### Overview of volume per atom and density in crystals of three elements

The values below are volume per atom and density of 9 crystals of three elements, computed with HSE06 as implemented in the unnamed code. Unlike the other columns, the mean atomic mass comes directly from the formula, not from the calculations.

```
crystal,structure,volume per atom (Å³),mean atomic mass (u),density (g/cm³)
HfTiO4,P2_12_12_1,11.821,48.39,6.80
Ca2PtO4,Pbam,12.494,48.46,6.44
LaY3O6,Cm,14.213,50.16,5.86
Ba2IrO4,I4/mmm,15.147,75.84,8.31
BaPb3O4,I4mm,22.684,102.87,7.53
HfTiTe2,P-62m,22.122,120.39,9.04
In4BiSb3,I4mm,29.479,129.19,7.28
SnPb6Se7,R-3m,29.075,136.76,7.81
In5Au6Bi,R32,23.023,163.74,11.81
```

Where the mean atomic mass is higher, the volume per atom is usually larger too. In5Au6Bi has a higher mean atomic mass than In4BiSb3 (163.74 u against 129.19 u), yet its volume per atom is smaller: 23.023 Å³ against 29.479 Å³. Averaged over the 5 crystals that contain oxygen, the volume per atom is 15.272 Å³, compared with 25.925 Å³ for the rest. Of all entries, In4BiSb3 has the largest volume per atom, 29.479 Å³, and HfTiO4 the smallest, 11.821 Å³.